### Maximum atomic spin moment, surface energy and density of states near the Fermi level for films that contain iron

I ran PBE calculations in Quantum ESPRESSO 7.5 for 8 films that contain iron, and the table gives the resulting maximum atomic spin moment, surface energy and density of states near the Fermi level.

```
crystal,crystal structure,film,max. spin moment of an atom (μB),surface energy (J/m²),DOS within 0.2 eV of the Fermi level (states/eV per atom)
MgFeB4(11-20),P6/mmm,6.0 Å,0.933,1.8,0.34
FeNiPt(11-20),P3m1,6.7 Å,3.054,2.0,0.97
MnFeNi2(100),I-4m2,7.1 Å,3.727,2.1,0.98
AlFe3(110),Fm-3m,6.1 Å,2.506,2.1,0.93
FeCo(11-20),R-3m,7.6 Å,2.926,2.4,1.24
FeCoNi(001),P2/m,12.2 Å,2.882,2.4,0.92
Fe2Co3(001),I4/mmm,21.2 Å,2.766,2.4,0.72
FeCoB2(100),Pmn2_1,4.5 Å,1.863,3.0,0.63
```

The maximum atomic spin moment and the density of states near the Fermi level broadly rise together. Crystals with a larger maximum atomic spin moment mostly also have a higher density of states near the Fermi level. This does not hold for FeNiPt(11-20) and FeCo(11-20). Although the maximum atomic spin moment of FeNiPt(11-20) is larger (3.054 μB compared with 2.926 μB), its density of states near the Fermi level is lower (0.97 states/eV per atom compared with 1.24 states/eV per atom). Of the crystals listed, 3 contain nickel. Their mean maximum atomic spin moment is 3.221 μB, while the others have a mean of 2.199 μB.